# Density of states near the Fermi level and Fermi velocity for crystals of three elements

Below you will find 7 crystals of three elements. Their density of states near the Fermi level and Fermi velocity were computed with PBE+SOC in SIESTA 5.4.2. Structure relaxation was done beforehand, using PBE. The mean atomic mass in the table is not a calculated result. It follows directly from the formula.

```
crystal,DOS within 0.2 eV of the Fermi level (states/eV per atom),mean atomic mass (u),mean Fermi velocity (×10⁵ m/s)
ZrTiN2 (R-3m),0.403,42,6.586
Hg2SbBr (P3m1),0.316,151,6.580
Hg2PBr (P3m1),0.258,128,5.722
Hg2BiBr (P3m1),0.442,173,3.919
Ni2PI (Cm),0.664,69,3.645
Ti2SiGe (Pmmm),0.606,49,3.478
NbVN2 (P3m1),0.554,43,2.659
```

If you compare pairs of crystals, the one with the higher density of states near the Fermi level mostly has the lower Fermi velocity. The tendency does not hold for ZrTiN2 and Hg2PBr. The density of states near the Fermi level of ZrTiN2 is 0.403 states/eV per atom and that of Hg2PBr is 0.258 states/eV per atom, but the Fermi velocity of ZrTiN2 (6.586 ×10⁵ m/s) is higher than that of Hg2PBr (5.722 ×10⁵ m/s). Taking only the 3 crystals that contain bromine, the mean density of states near the Fermi level comes to 0.339 states/eV per atom. The rest of the table gives 0.557 states/eV per atom.